**Calculated density of states near the Fermi level and work function for films that contain niobium**

Listed here are the density of states near the Fermi level and work function of 9 films that contain niobium. All values were obtained from r2SCAN calculations run in VASP. The structures used were not relaxed with the present method but had been relaxed earlier with PBEsol.

```
crystal          crystal structure                     film  DOS within 0.2 eV of the Fermi level (states/eV per atom)  work function (eV)
Ta5Nb(100)                    P2/m                    8.5 Å                                                       1.24                 3.8
Ta2Nb7(111)                      –   8 Å, Ta at the surface                                                       1.22                 3.8
Nb6AsP5(010)                  Imm2                    5.0 Å                                                       0.79                 4.5
NbRh(101)                        –  11 Å, Nb at the surface                                                       0.67                 4.3
TiNbGe2(010)                  Cmmm                    9.4 Å                                                       0.61                 3.7
Zr2Ti2NbN5(010)               Immm                    4.4 Å                                                       0.57                 2.6
TiNbC2(10-10)                 R-3m                    3.6 Å                                                       0.36                 3.5
ZrHfNbN3(110)                 I4mm                    8.9 Å                                                       0.32                 2.3
Ta2NbC3(100)                  C2/m                    6.7 Å                                                       0.31                 3.4
```

- In terms of work function, Nb6AsP5(010) comes out on top with 4.5 eV, and ZrHfNbN3(110) at the bottom with 2.3 eV.
- Density of states near the Fermi level and work function follow each other loosely: the crystals with a higher density of states near the Fermi level are mostly those with a larger work function.
- Exceptions exist, such as Ta5Nb(100) compared with Nb6AsP5(010). The density of states near the Fermi level of Ta5Nb(100) (1.24 states/eV per atom) is higher than that of Nb6AsP5(010) (0.79 states/eV per atom), but its work function (3.8 eV) is smaller than 4.5 eV.